# Computed density, formation energy and band gap of crystals of space group C2/m

HSE06 calculations in the unnamed code supplied the density, formation energy and band gap of the 12 crystals of space group C2/m in the following table.

| crystal | density (g/cm³) | formation energy (eV/atom) | band gap (eV) |
|---|---|---|---|
| PdPt3Si8 | 8.1 | -0.444 | 0.00 |
| Al5Ag | 4.0 | 0.024 | 0.00 |
| Co2NiCuSn4 | 8.7 | 0.075 | 0.00 |
| GeSn2Se4 | 5.7 | -0.260 | 0.00 |
| Ta4NbMo | 14.3 | -0.081 | 0.00 |
| SnPb3S4 | 6.9 | -0.512 | 0.51 |
| HfCu2Se3 | 7.1 | -0.907 | 1.39 |
| Ba3MoO6 | 6.0 | -2.571 | 3.37 |
| Ba2Cu2O3 | 5.0 | -1.749 | 3.50 |
| MgV2O6 | 3.1 | -2.538 | 4.26 |
| MgNb2O6 | 4.6 | -2.775 | 5.61 |
| MgTa2O6 | 7.2 | -2.895 | 6.16 |

Each step down the group gives a higher value of band gap: MgV2O6 4.26 eV, MgNb2O6 5.61 eV, MgTa2O6 6.16 eV. On the whole, the formation energy is lower where the band gap is larger. A departure from this is found for Ba2Cu2O3 and Ba3MoO6. Although the band gap of Ba2Cu2O3 is larger (3.50 eV versus 3.37 eV), its formation energy is higher (-1.749 eV/atom versus -2.571 eV/atom).